Minimum direct gaps across crystals that contain tungsten

For 10 crystals that contain tungsten we calculated the minimum direct gaps with PBEsol in GPAW 26.7.0, and the results are gathered in the table below. Before these calculations, all structures were relaxed with PBE. Note on the columns: the mean atomic mass follows from the formula alone and does not depend on the calculations.

| crystal | structure | minimum direct gap (eV) | mean atomic mass (u) |
|---|---|---|---|
| Al5GaWO12 | P1 | 3.0 | 31 |
| WO3 | P1 | 2.8 | 58 |
| WPbO4 | P2_1/c | 2.6 | 76 |
| NbAgWO6 | R3 | 2.0 | 53 |
| ZrWO5 | Pmm2 | 1.8 | 51 |
| WSnO5 | Pmn2_1 | 1.2 | 55 |
| WSiGeO6 | P2 | 0.8 | 42 |
| Ag6WSiO8 | R3 | 0.7 | 62 |
| Li2HfWS6 | R3 | 0.7 | 57 |
| NbCuWO6 | R3 | 0.7 | 48 |

Knowing the minimum direct gap of a crystal here does not tell you much about its mean atomic mass, since the two are not related in any obvious way.